# Crystals of three elements and their calculated density of states near the Fermi level and net spin moment per atom

This table covers 8 crystals of three elements. For each crystal it gives the density of states near the Fermi level and net spin moment per atom. The values come from calculations with PBE+D3(BJ), run in VASP.

| crystal | DOS within 0.2 eV of the Fermi level (states/eV per atom) | net moment per atom (μB) |
|---|---|---|
| VSbSe4 (P-6m2) | 0.422 | 0.15 |
| VAlSe4 (P2/m) | 0.450 | 0.06 |
| VBiSe4 (P2/m) | 0.535 | 0.07 |
| ScVCl6 (P-31m) | 0.738 | 0.25 |
| ScVBr6 (P-31m) | 0.746 | 0.25 |
| ScVI6 (P-31m) | 0.769 | 0.25 |
| VBiSe4 (P3m1) | 0.777 | 0.18 |
| ScVF6 (P-31m) | 0.825 | 0.25 |

Where the net spin moment per atom is larger, the density of states near the Fermi level is usually higher too. ScVCl6 and VBiSe4 (P3m1) form an exception. ScVCl6 has the larger net spin moment per atom of the two, with 0.25 μB against 0.18 μB. Its density of states near the Fermi level, however, is lower, with 0.738 states/eV per atom against 0.777 states/eV per atom. The 4 crystals that contain selenium have a mean net spin moment per atom of 0.11 μB. The remaining crystals have a mean of 0.25 μB.